The following table gives calculated Young's modulus and longitudinal speed of sound for 14 crystals that contain silver. The calculations used PET-OMAD-S and were carried out in UPET.

| crystal | Young's modulus (GPa) | longitudinal speed of sound (km/s) |
|---|---|---|
| LaMg2Ag (Heusler) | 20 | 3.2 |
| La3ZnAg2 (P-3m1) | 20 | 2.9 |
| AgPb3 (Cu3Au type) | 22 | 2.3 |
| Ag5IBrCl3 (Imm2) | 25 | 3.1 |
| K4Ag2AsP (Amm2) | 32 | 3.3 |
| Li2Al3AgTe6 (P31m) | 33 | 3.3 |
| NaAg4Sb2 (R-3m) | 37 | 2.8 |
| Y3In2Ag (P-3m1) | 38 | 3.4 |
| Mg4Ag3AuSb4 (P-43m) | 45 | 3.6 |
| Hf4InAg (C2/m) | 81 | 3.4 |
| Mg2Cd3Ag3 (P-6m2) | 92 | 3.9 |
| MgZnAg6 (P4/mmm) | 101 | 4.0 |
| AgPd3 (Cu3Au type) | 118 | 4.3 |
| Zr4Ag4Si5Ge3 (I-42m) | 172 | 5.5 |

The table shows a positive tendency between longitudinal speed of sound and Young's modulus. A higher longitudinal speed of sound mostly comes with a higher Young's modulus. A counterexample: LaMg2Ag (longitudinal speed of sound 3.2 km/s, Young's modulus 20 GPa) and NaAg4Sb2 (longitudinal speed of sound 2.8 km/s, Young's modulus 37 GPa). The longitudinal speed of sound of LaMg2Ag is higher, yet its Young's modulus is lower.

The calculations cover structures regardless of whether they can be made. Some of these crystals exist only on paper.